Calculated mean nearest-neighbour distance and work function of sheets that contain selenium

We calculated the mean nearest-neighbour distance and work function of 18 sheets that contain selenium with r2SCAN, using the unnamed plane-wave code. The results are collected in the table.

```
crystal     mean nearest-neighbour distance (Å)  work function (eV)
ZrHfSn2Se8                                 2.69                6.20
HfSnSe4                                    2.69                6.19
CrSe2                                      2.49                6.06
NbMoSe4                                    2.55                5.65
TaNbMo2Se8                                 2.55                5.63
TiTaMo2Se8                                 2.54                5.62
TiSeS                                      2.46                5.49
TaMo3Se8                                   2.54                5.47
TiSe2                                      2.55                5.43
TaSnSe4                                    2.62                5.36
GeTeSe                                     2.65                5.35
NbTeSe                                     2.67                5.30
Zr4Te3SeS4                                 2.66                5.21
TaFeSe4                                    2.45                5.01
ZrTaSe4                                    2.62                4.96
ZrHfTa2Se8                                 2.62                4.93
MoSeS                                      2.45                4.88
Sb2Se2O                                    2.50                4.46
```

Sorting the crystals by mean nearest-neighbour distance does not bring the work function into any recognisable order. Of the crystals in the table, ZrHfSn2Se8 has the largest work function (6.20 eV) and Sb2Se2O the smallest (4.46 eV). If we separate the 3 crystals that contain tin from the rest, their mean work function is 5.92 eV, against 5.30 eV for the rest.